We calculated the effective electron mass, volume per atom, formation energy and minimum direct gap of 8 crystals that contain copper. The method was revPBE, and the program was SIESTA. The results are in the table.

| crystal | electron mass (mₑ) | volume per atom (Å³) | formation energy (eV/atom) | minimum direct gap (eV) |
|---|---|---|---|---|
| ScInCu2O4 (P2/m) | 0.62 | 14.109 | -1.64 | 1.2 |
| CuPbOF (P4/nmm) | 0.46 | 14.792 | -1.07 | 0.5 |
| BaCuOF (P4/nmm) | 0.45 | 16.340 | -2.08 | 0.4 |
| CsCuF2 (R-3m) | 0.51 | 18.679 | -1.75 | 0.6 |
| ZrZnCu2S4 (I-4) | 0.66 | 21.161 | -0.78 | 1.4 |
| LaCuPCl (R3m) | 1.07 | 33.549 | -0.93 | 2.1 |
| LaCuAsCl (R3m) | 1.32 | 35.552 | -0.86 | 2.0 |
| LaCuSbCl (R3m) | 1.70 | 39.791 | -0.65 | 1.6 |

The minimum direct gap was largest for LaCuPCl (2.1 eV) and smallest for BaCuOF (0.4 eV). We saw a tendency in the table. Where the minimum direct gap was larger, the effective electron mass was mostly larger too.

Compare LaCuPCl with LaCuSbCl. The minimum direct gap of LaCuPCl was 2.1 eV, that of LaCuSbCl was 1.6 eV. The effective electron mass came to 1.07 mₑ and 1.70 mₑ. So the effective electron mass of LaCuPCl was smaller, against the tendency. Down one group of the periodic table, the minimum direct gap went down step by step: LaCuPCl 2.1 eV, LaCuAsCl 2.0 eV, LaCuSbCl 1.6 eV. A calculation of this kind says nothing on whether a crystal can be made. Some of these are known only on paper.